Calculated values of elastic constant C44, density and effective electron mass are given for 9 crystals of three elements. All calculations were carried out in the unnamed plane-wave code at the r2SCAN level.

```
crystal                    C44 (GPa)  density (g/cm³)  electron mass (mₑ)
LiAlO2 (P4_12_12)               64.9             2.63                0.49
HfPbO3 (cubic perovskite)       76.5            10.21                0.29
YIn2N3 (P-3m1)                  83.0             7.52                0.15
AlPO4 (I-4)                     17.1             2.20                0.56
ScAsO4 (I-4)                     2.2             2.26                0.85
In3AsP2 (I-4m2)                 43.0             5.00                0.05
Sc2ZnO4 (spinel)                95.2             4.38                0.47
LiScO2 (P4_12_12)               31.7             2.71                0.62
VAgO3 (Fd-3m)                   66.5             5.73                0.61
```

Of the crystals listed, Sc2ZnO4 has the highest elastic constant C44, 95.2 GPa, and ScAsO4 has the lowest elastic constant C44, 2.2 GPa. A broad positive relation between elastic constant C44 and density is observed: a higher elastic constant C44 mostly goes with a higher density. A counterexample is Sc2ZnO4, whose elastic constant C44 (95.2 GPa) is higher than that of HfPbO3 (76.5 GPa) but whose density (4.38 g/cm³) is lower than the value for HfPbO3 (10.21 g/cm³).